For 10 point defects in crystals that contain sulfur, the table gives the change in volume per atom and density of states near the Fermi level obtained from PBE calculations in VASP.

| crystal | crystal structure | defect | change in volume (%) | DOS within 0.4 eV of the Fermi level (states/eV per atom) |
|---|---|---|---|---|
| Cd2SeS | R-3m | 14.3% Cl | 1.23 | 0.1 |
| Rb2Sc2Bi2S | I4/mmm | Sb-doped, cell of 35 atoms | -0.35 | 0.3 |
| TiS | WC type | Hf-doped, cell of 36 atoms | 1.00 | 0.3 |
| Ti2CS | P6_3/mmc | P-doped, cell of 32 atoms | 3.13 | 0.3 |
| Hf2S | P6_3/mmc | N-doped, cell of 24 atoms | -2.24 | 0.4 |
| Ga3SbS4 | I4/mmm | Sn-doped, cell of 32 atoms | -0.21 | 0.4 |
| TiMoCS | P-6m2 | 12.5% P | -0.24 | 0.5 |
| CuS2 | Pa-3 | Mn-doped, cell of 24 atoms | -0.88 | 0.5 |
| Co3S4 | Fd-3m | 12.5% Te | 4.59 | 0.6 |
| Ti4TeS3 | P-6m2 | 6.25% W | -0.35 | 0.7 |

Of all entries, Co3S4 with 12.5% Te shows the largest change in volume per atom and N-doped Hf2S the smallest, with 4.59 % and -2.24 % respectively. In this table, the change in volume per atom and the density of states near the Fermi level show no clear relation.